Distance to the site's neighbours and change in volume per atom in point defects in crystals that contain sulfur

Here we compare 7 point defects in crystals that contain sulfur. We calculate their distance to the site's neighbours and change in volume per atom with BEEF-vdW, using VASP.

```
crystal	crystal structure	defect	mean distance to neighbours (Å)	change in volume (%)
ZnCu2GeS4	I-42m	Si-doped, cell of 40 atoms	2.17	-0.819
Co5NiS8	F-43m	Cu-doped, cell of 56 atoms	2.26	0.547
Cu2ZnSnS4	I-4	Rh-doped, cell of 32 atoms	2.32	-0.083
Cu3SbS4	I-42m	Bi-doped, cell of 32 atoms	2.64	1.141
CdAg2SnSeS3	Cm	Hg-doped, cell of 32 atoms	2.68	1.469
ZnS	R3m	5% Sb	2.71	2.637
CdS	zinc blende	I-doped, cell of 32 atoms	3.05	3.748
```

Where the distance to the site's neighbours is larger, the change in volume per atom tends to be larger too. The tendency fails for Rh-doped Cu2ZnSnS4 against Cu-doped Co5NiS8: the distance to the site's neighbours of Rh-doped Cu2ZnSnS4 is larger (2.32 Å versus 2.26 Å), and still its change in volume per atom is smaller (−0.083 % versus 0.547 %). If we take the 3 crystals that contain copper, their distance to the site's neighbours averages 2.38 Å. The rest average 2.67 Å. Of all entries, I-doped CdS shows the largest distance to the site's neighbours (3.05 Å), while Si-doped ZnCu2GeS4 shows the smallest distance to the site's neighbours (2.17 Å).